Bulk modulus and minimum optical phonon frequency in a set of crystals that contain indium

Below are the bulk modulus and minimum optical phonon frequency of 12 crystals that contain indium. All values were calculated with MACE-MPA-0 in MACE 0.3.16.

```
crystal       structure  bulk modulus (GPa)  min. optical phonon at Γ (cm⁻¹)
In2CuSbSe2        I-4m2               46.12                             40.6
In3Ag2            P-3m1               45.63                             47.7
Ti4In2BO          P-3m1              126.63                             60.3
In4NiAg            I422               58.96                             50.5
Zr2InCoAu          Cmmm              104.41                             58.6
AlGa2InBi3As         Cm               40.59                             33.3
InNi2Sb          Pmn2_1               93.04                             80.3
InAuSe2            P3m1               28.84                             23.7
Zn3In2Ni3          Pmm2               97.58                             70.3
In5B2Sb7            R3m               46.92                             18.9
Ga3InSb4            R3m               46.31                             33.9
Zr4Hf3In           Pmm2               98.02                             46.7
```

The bulk modulus ranges from 28.84 GPa for InAuSe2 to 126.63 GPa for Ti4In2BO. As a tendency, the bulk modulus increases with the minimum optical phonon frequency, so crystals with a higher minimum optical phonon frequency mostly show a higher bulk modulus. Compared with In5B2Sb7, In3Ag2 has a higher minimum optical phonon frequency (47.7 cm⁻¹ against 18.9 cm⁻¹) but a lower bulk modulus (45.63 GPa against 46.92 GPa), which runs against the trend.